The table below lists the maximum atomic spin moment, density of states near the Fermi level and degree of spin polarisation near the Fermi level of 10 crystals of two elements, all calculated with vdW-DF-C09 in SIESTA 5.4.2. The crystal structures used here had been relaxed beforehand with PBEsol.

| crystal | structure | max. spin moment of an atom (μB) | DOS within 0.2 eV of the Fermi level (states/eV per atom) | degree of spin polarisation (%) |
|---|---|---|---|---|
| ScCo5 | P6/mmm | 1.4 | 1.6 | 64.4 |
| CoMo3 | Pm-3n | 0.8 | 1.3 | 19.9 |
| MnCo2 | I4/mcm | 1.1 | 1.2 | 10.7 |
| MnFe4 | I4/mmm | 2.2 | 1.0 | 43.8 |
| FePd | P3m1 | 2.8 | 1.0 | 69.0 |
| CoCu | P2/m | 1.5 | 0.9 | 60.4 |
| In2Fe3 | R-3m | 2.0 | 0.9 | 48.0 |
| CoAg3 | Cmmm | 1.7 | 0.8 | 65.4 |
| CoCu | CsCl type | 1.4 | 0.8 | 73.1 |
| VO2 | I4_1/amd | 1.0 | 0.6 | 95.2 |

In these crystals, a higher density of states near the Fermi level generally goes along with a lower degree of spin polarisation near the Fermi level. Comparing ScCo5 with MnFe4 shows a departure from the tendency: ScCo5 has the higher density of states near the Fermi level (1.6 states/eV per atom versus 1.0 states/eV per atom) but the higher degree of spin polarisation near the Fermi level (64.4 % versus 43.8 %). Likewise, FePd does not follow the tendency when set beside CoCu (P2/m). Its density of states near the Fermi level of 1.0 states/eV per atom is higher than the 0.9 states/eV per atom of CoCu (P2/m), while its degree of spin polarisation near the Fermi level, at 69.0 %, is higher than the 60.4 % of CoCu (P2/m). The two ends of the range in density of states near the Fermi level are marked by ScCo5, with 1.6 states/eV per atom, and by VO2, with 0.6 states/eV per atom.